UPET calculations at the PET-OMat-S+D3(BJ) level supplied the change in volume per atom and distance to the site's neighbours of the 11 point defects in crystals that contain gallium collected here.

| crystal | crystal structure | defect | change in volume (%) | mean distance to neighbours (Å) |
|---|---|---|---|---|
| GaInSe2 | R3m | 25% Pb, +2% biaxial strain in the (0001) plane | 2.18 | 2.83 |
| Ga2TeSe | P-6m2 | 12.5% I | 0.38 | 2.80 |
| AlGaInSb3 | P3m1 | Mg-doped, cell of 24 atoms | 0.89 | 2.75 |
| GaIn3Se2S2 | R3m | As-doped, cell of 32 atoms | -0.53 | 2.59 |
| GaCuSe2 | I-42d | 12.5% Hf | 1.48 | 2.54 |
| GaInS2 | P-3m1 | 6.25% As | 0.41 | 2.43 |
| Ga3InSeS3 | P3m1 | As-doped, cell of 32 atoms | -0.24 | 2.41 |
| Ga2SeS | P3m1 | As-doped, cell of 32 atoms | -0.22 | 2.41 |
| Ga3InSe4 | P2_1/m | Si-doped, cell of 32 atoms | -1.42 | 2.39 |
| ScGaO3 | R3c | 12.5% Sn | 0.56 | 2.10 |
| AlGa3O6 | R3 | 8.33% Sn | 1.56 | 2.08 |

No other crystal in the table reaches the distance to the site's neighbours of GaInSe2 with 25% Pb, 2.83 Å, and none falls below that of AlGa3O6 with 8.33% Sn, 2.08 Å. Knowing the change in volume per atom of a crystal here says little about its distance to the site's neighbours. Splitting the table helps: the 7 entries that contain selenium average 2.57 Å in distance to the site's neighbours, the remaining ones 2.34 Å.